This section reports the band gap and effective electron mass of 18 crystals that contain lead. The values were calculated with VASP, using PBEsol.

| crystal | band gap (eV) | electron mass (mₑ) |
|---|---|---|
| Tl2SnPbI6 (P4/mmm) | 0.44 | 0.09 |
| Hg3Pb3TeSe2S3 (P31m) | 0.34 | 0.19 |
| CdHgPbTe2Se (Cm) | 0.59 | 0.21 |
| SrPbO2 (Pma2) | 1.14 | 0.23 |
| CaSn3Pb2O9 (P4mm) | 1.26 | 0.25 |
| HfZn2PbO6 (R3) | 1.50 | 0.28 |
| LaTaPb2O6 (Fm-3m) | 1.56 | 0.28 |
| InPb2SbO6 (P4/mmm) | 0.43 | 0.31 |
| Si4GeSn2PbO16 (Cm) | 1.53 | 0.31 |
| ZrHfPb2O6 (P4mm) | 2.15 | 0.32 |
| ZrTiSnPb3O9 (Cm) | 2.51 | 0.36 |
| Sr3CaTi2Pb2O12 (P-4) | 1.76 | 0.40 |
| In2Pb2O5 (Ima2) | 1.14 | 0.41 |
| BaHfSnPbO6 (P4/mmm) | 2.09 | 0.42 |
| SrHf2PbO6 (P4_2/mcm) | 3.24 | 0.69 |
| ZnPbSe2 (P6_3mc) | 0.80 | 0.86 |
| BaPb3HF7 (Amm2) | 3.40 | 0.95 |
| K2GePbO4 (C2) | 2.79 | 1.35 |

In general, the band gap is larger where the effective electron mass is larger. A counterexample is ZnPbSe2, whose effective electron mass (0.86 mₑ) is larger than that of LaTaPb2O6 (0.28 mₑ) but whose band gap (0.80 eV) is smaller than the value for LaTaPb2O6 (1.56 eV). The effective electron masses range from 0.09 mₑ for Tl2SnPbI6 to 1.35 mₑ for K2GePbO4.